Volume per atom and Debye temperature of crystals of space group I-4 that contain sulfur

The table lists the volume per atom and Debye temperature of 9 crystals of space group I-4 that contain sulfur, calculated with MACE-MPA-0 in MACE.

| crystal | volume per atom (Å³) | elastic Debye temperature (K) |
|---|---|---|
| HfSnS4 | 32.2 | 116.9 |
| Na2GaInS4 | 25.5 | 232.4 |
| SiGeS4 | 24.3 | 277.7 |
| Sc2CuAgS4 | 23.0 | 202.4 |
| Ga4SiGeS2 | 22.3 | 292.5 |
| LiCdAgSiS4 | 22.0 | 261.1 |
| ZnCuAgSnS4 | 22.0 | 249.1 |
| MgZn4S5 | 20.8 | 335.8 |
| ZrHfSiGeS8 | 19.0 | 334.1 |

The volume per atom and the Debye temperature mostly move in opposite directions across the table. The trend fails for SiGeS4 against ZnCuAgSnS4: SiGeS4 leads in volume per atom (24.3 Å³ against 22.0 Å³), but its Debye temperature is higher (277.7 K against 249.1 K).